# Point defects in crystals that contain silver: substitution energy, distance to the site's neighbours and change in volume per atom

Calculations with PBEsol in the unnamed code give the substitution energy, distance to the site's neighbours and change in volume per atom of the 12 point defects in crystals that contain silver shown in the table.

| crystal | crystal structure | defect | substitution energy (eV) | mean distance to neighbours (Å) | change in volume (%) |
|---|---|---|---|---|---|
| Mg2InAgS4 | I-42m | Ga-doped, cell of 40 atoms | 2.454 | 2.39 | 0.29 |
| BaAgBi | P6_3/mmc | Rb-doped, cell of 24 atoms | 1.671 | 3.70 | 1.21 |
| TlAg2I3 | Cmcm | Te-doped, cell of 24 atoms | 1.621 | 2.68 | -1.10 |
| TaAgO3 | R-3c | Ti-doped, cell of 40 atoms | 1.434 | 1.98 | -1.01 |
| Ga2Ag2Te3S | C2 | As-doped, cell of 32 atoms | 0.909 | 2.49 | -1.56 |
| NaAg2 | P6/mmm | Cu-doped, cell of 27 atoms | 0.536 | 2.93 | -1.28 |
| InAg3 | Cu3Au type | Cu-doped, cell of 32 atoms | 0.326 | 2.88 | -0.87 |
| Ti2CuAg | P4mm | Sc-doped, cell of 32 atoms | 0.175 | 2.91 | 1.06 |
| AgSn2 | fluorite | Ga-doped, cell of 24 atoms | 0.164 | 2.81 | -1.36 |
| GaAgTe2 | I-42d | In-doped, cell of 32 atoms | 0.068 | 2.79 | 1.28 |
| GaInAg2Te4 | I-4 | Ti-doped, cell of 40 atoms | 0.061 | 2.65 | 0.49 |
| Ag | fcc | Au-doped, cell of 27 atoms | -0.193 | 2.87 | 0.11 |

Reading down the substitution energy column, the highest value is that of Ga-doped Mg2InAgS4, 2.454 eV, and the lowest value is that of Au-doped Ag, -0.193 eV. No clear trend connects the distance to the site's neighbours with the substitution energy for these crystals. All defects are taken as neutral. Their energies are given for exchange of atoms with the pure elements.